## Outward shift of the neighbours and maximum shift of a host atom for a set of point defects in crystals that contain oxygen

Listed below are the outward shift of the neighbours and maximum shift of a host atom of 13 point defects in crystals that contain oxygen. All values were obtained from MACE-MPA-0 calculations in MACE 0.3.16.

| crystal | crystal structure | defect | mean outward shift of neighbours (Å) | max. shift of a host atom (Å) |
|---|---|---|---|---|
| TaVO4 | Cmmm | Ta vacancy, cell of 23 atoms | 0.25 | 0.34 |
| MgZnO2 | R3m | Zn vacancy, cell of 27 atoms | 0.23 | 0.25 |
| Ti3WO8 | Cmmm | Ti vacancy (site 1 of 2), cell of 23 atoms | 0.21 | 0.33 |
| CaPtO3 | Cmcm | Pt vacancy, cell of 29 atoms | 0.16 | 0.53 |
| ScGa2InO6 | P-3m1 | Ga vacancy, cell of 29 atoms | 0.15 | 0.18 |
| SrMoO4 | I4_1/a | Sr vacancy, cell of 23 atoms | 0.11 | 0.27 |
| LuAl3O6 | R3 | Lu vacancy, cell of 39 atoms | 0.11 | 0.17 |
| NiO | R-3m | O vacancy, cell of 27 atoms | 0.09 | 0.09 |
| GeO2 | P4_2/mnm | Ge vacancy, cell of 23 atoms | 0.07 | 0.10 |
| CoPdO2 | R-3m | Pd vacancy, cell of 27 atoms | −0.01 | 0.04 |
| BaTiO3 | P4mm | Ti-on-Ba antisite, cell of 30 atoms | −0.04 | 0.25 |
| FeBO3 | R-3c | B-on-Fe antisite, cell of 40 atoms | −0.07 | 0.37 |
| SiO2 | Fddd | O vacancy (site 2 of 2), cell of 35 atoms | −0.29 | 0.29 |

Among the listed crystals, the outward shift of the neighbours is largest for the Ta vacancy in TaVO4 (0.25 Å) and smallest for the O vacancy in SiO2 (−0.29 Å). No clear relation between the maximum shift of a host atom and the outward shift of the neighbours is apparent in this table.